For 10 crystals that contain tungsten, the table gives the Fermi velocity, maximum zone-centre phonon frequency without LO shift and minimum optical phonon frequency as calculated with r2SCAN. The calculations were run in the unnamed plane-wave code.

```
crystal           mean Fermi velocity (×10⁵ m/s)  max. phonon at Γ, no LO shift (cm⁻¹)  min. optical phonon at Γ (cm⁻¹)
WMo (Cmme)                                   7.8                                 256.6                           105.73
TaW2 (Fmmm)                                  7.7                                 194.6                           121.47
TaWMo2 (Heusler)                             7.5                                 237.6                           165.65
PtWMo2 (P4/mmm)                              6.3                                 232.5                           124.20
VW3 (Cmmm)                                   6.1                                 273.4                            99.33
AlW2 (Fmmm)                                  6.0                                 362.3                           -57.40
TaWN2 (Pmm2)                                 5.2                                 603.4                           142.33
NbAlW (P-6m2)                                4.6                                 263.1                          -225.85
W2SiB (P-6m2)                                3.9                                 688.8                           150.40
TiWC (P3m1)                                  2.3                                 677.3                           179.54
```

The Fermi velocity ranges from 2.3 ×10⁵ m/s for TiWC to 7.8 ×10⁵ m/s for WMo. As a rule, a higher maximum zone-centre phonon frequency without LO shift goes with a lower Fermi velocity in this table, with some exceptions. This does not hold for WMo and PtWMo2. Although WMo has a higher maximum zone-centre phonon frequency without LO shift, 256.6 cm⁻¹ against 232.5 cm⁻¹, its Fermi velocity of 7.8 ×10⁵ m/s is higher than the 6.3 ×10⁵ m/s of PtWMo2. The same happens with AlW2 and NbAlW. Although AlW2 has a higher maximum zone-centre phonon frequency without LO shift than NbAlW (362.3 cm⁻¹ versus 263.1 cm⁻¹), it has a Fermi velocity of 6.0 ×10⁵ m/s, which is higher than the 4.6 ×10⁵ m/s found for NbAlW. Taking the 3 crystals that contain molybdenum on their own, their Fermi velocity averages 7.2 ×10⁵ m/s, against 5.1 ×10⁵ m/s for the rest.

You will see some negative values among the phonon frequencies. These are how imaginary frequencies are written here, and an imaginary frequency tells us the structure is not stable as given.